## Computed volume per atom, maximum atomic spin moment and formation energy for crystals of space group Pnma

For 9 crystals of space group Pnma, the table gives the volume per atom, maximum atomic spin moment and formation energy as calculated with PBE+U in VASP. The mean atomic mass follows from the formula alone and is not a result of the calculations.

```
crystal    mean atomic mass (u)  volume per atom (Å³)  max. spin moment of an atom (μB)  formation energy (eV/atom)
NaVCrO4                      27                 10.53                               3.0                      −2.376
Co2BO3F                      28                 10.29                               2.8                      −2.093
ZnNiGeO4                     37                 11.29                               1.8                      −1.760
EuYPt                       145                 27.82                               6.8                      −0.814
CrAgSiO4                     36                 11.67                               3.0                      −2.162
GdMnCu4Pb                    96                 16.94                               7.0                      −0.035
GdCu5Sn                      85                 15.93                               6.9                      −0.244
EuPd2Ge                     109                 20.07                               6.7                      −0.720
CoAu2O4                      74                 13.76                               2.7                      −0.654
```

Of all crystals listed, EuYPt shows the largest volume per atom, at 27.82 Å³, while Co2BO3F shows the smallest, at 10.29 Å³. The mean atomic mass mostly increases along with the volume per atom: a larger volume per atom usually comes with a higher mean atomic mass. NaVCrO4 departs from this trend: its volume per atom is larger than that of Co2BO3F (10.53 Å³ against 10.29 Å³), yet its mean atomic mass is lower (27 u against 28 u). The mean volume per atom is 11.51 Å³ among the 5 crystals that contain oxygen and 20.19 Å³ among the others.